Calculations with PET-OMAD-S in UPET were carried out for 14 crystals of space group P-43m, and the resulting elastic constant C44, density, elastic constant C11 and elastic constant C12 are tabulated below.

```
crystal     C44 (GPa)  density (g/cm³)  C11 (GPa)  C12 (GPa)
Na2Mg3Te4           5             3.48         37       21.4
NaLiZn3Te4          9             4.82         49       28.9
AlGa3Bi4           24             7.00         54       32.5
Cd3HgTe4           18             6.33         50       35.5
Al3InSb4           34             4.67         73       36.6
Cu3SbTe4           17             7.10         62       41.5
Cd4TeSe3           20             5.71         58       42.0
Al4Sb3P            38             3.92         84       43.9
Mg3Sb2As4           0             4.11         56       45.8
Al3InAs4           42             4.27         91       49.4
Mg3Cu3Sb4           8             5.22         65       51.9
In7Au4Sn           14            10.09         85       59.3
Si5C3             135             2.93        260      109.2
Ge3C5             219             5.70        415      122.1
```

The density and the elastic constant C44 do not appear to be related in any clear way here. In7Au4Sn has the highest density of the table, 10.09 g/cm³, and Si5C3 the lowest, 2.93 g/cm³. Cd4TeSe3 and Ge3C5 have nearly the same density (5.71 g/cm³ and 5.70 g/cm³), but their elastic constant C44 differs clearly (20 GPa and 219 GPa).